# Formation energy and lattice parameter a of crystals of space group Fmmm that contain molybdenum

Ran 12 crystals of space group Fmmm that contain molybdenum in Quantum ESPRESSO with PBEsol. The table lists the resulting formation energy and lattice parameter a.

| crystal | formation energy (eV/atom) | a (Å) |
|---|---|---|
| TaMo2 | -0.09 | 3.1718 |
| WMo2 | 0.00 | 3.1350 |
| Ta3Mo2 | -0.06 | 3.2021 |
| Al3Mo2 | 0.00 | 3.2166 |
| WMo4 | 0.00 | 3.1384 |
| W4Mo3 | 0.00 | 3.1416 |
| ReMo2 | 0.07 | 3.1006 |
| W6Mo | -0.01 | 3.1487 |
| NbMo2 | -0.07 | 3.1657 |
| W2Mo | 0.00 | 3.1451 |
| W2Mo3 | 0.00 | 3.1363 |
| W3Mo2 | 0.00 | 3.1444 |

Most crystals here follow one pattern. The larger the lattice parameter a, the lower the formation energy. A few break it. One case that does not fit: Al3Mo2 against W6Mo. The lattice parameter a of Al3Mo2 is larger (3.2166 Å against 3.1487 Å). Its formation energy is higher (0.00 eV/atom against -0.01 eV/atom). Mean lattice parameter a for the 7 crystals that contain tungsten: 3.1414 Å. For the rest: 3.1714 Å.